Table of work function and density of states near the Fermi level for films that contain tungsten

This table lists the work function and density of states near the Fermi level of 7 films that contain tungsten. All values were calculated with PW91 in GPAW. The structures used here come from an earlier relaxation with PBEsol.

```json
[
  {"crystal": "VWSi4(0001)", "crystal structure": "–", "film": "8 Å, W at the surface", "work function (eV)": 4.38, "DOS within 0.2 eV of the Fermi level (states/eV per atom)": 0.56},
  {"crystal": "In3W2(110)", "crystal structure": "–", "film": "13 Å, W at the surface", "work function (eV)": 5.13, "DOS within 0.2 eV of the Fermi level (states/eV per atom)": 1.14},
  {"crystal": "TaW(100)", "crystal structure": "C2/m", "film": "16.0 Å", "work function (eV)": 4.06, "DOS within 0.2 eV of the Fermi level (states/eV per atom)": 0.81},
  {"crystal": "WMoSi4(101)", "crystal structure": "P4/mmm", "film": "11.9 Å", "work function (eV)": 5.03, "DOS within 0.2 eV of the Fermi level (states/eV per atom)": 0.43},
  {"crystal": "WSi2(001)", "crystal structure": "I4/mmm", "film": "15.6 Å", "work function (eV)": 4.52, "DOS within 0.2 eV of the Fermi level (states/eV per atom)": 0.36},
  {"crystal": "WMoSi3Ge(110)", "crystal structure": "P4mm", "film": "9.1 Å", "work function (eV)": 4.31, "DOS within 0.2 eV of the Fermi level (states/eV per atom)": 0.50},
  {"crystal": "W2B(101)", "crystal structure": "I4/mcm", "film": "9.0 Å", "work function (eV)": 4.39, "DOS within 0.2 eV of the Fermi level (states/eV per atom)": 0.57}
]
```

In3W2(110) has the largest work function in the table, at 5.13 eV. TaW(100) has the smallest work function, at 4.06 eV. In this table, the density of states near the Fermi level and the work function show no clear relation.